Table of effective hole mass, minimum direct gap and effective electron mass for crystals of space group Cm that contain nitrogen

Each row holds one of 8 crystals of space group Cm that contain nitrogen. The columns give the effective hole mass, minimum direct gap and effective electron mass, calculated with PBE in Quantum ESPRESSO.

```
crystal	hole mass (mₑ)	minimum direct gap (eV)	electron mass (mₑ)
YSc4B2N7	0.9	0.847	1.27
GaInBN3	0.5	1.243	0.22
Al3Ga3In2N8	0.5	1.282	0.17
Sc2AlIn2BN6	1.3	1.422	0.24
Sc3Al3In2N8	0.9	1.885	0.29
AlGa7N8	0.4	2.018	0.18
YAlGaN3	1.2	2.568	0.69
Al5GaN6	0.7	3.554	0.28
```

No clear link between the minimum direct gap and the effective hole mass appears in these data. A mean minimum direct gap of 1.171 eV holds for the 3 crystals that contain boron. The remaining crystals give a mean of 2.261 eV. Al5GaN6 has the largest minimum direct gap, with 3.554 eV. YSc4B2N7 has the smallest, with 0.847 eV.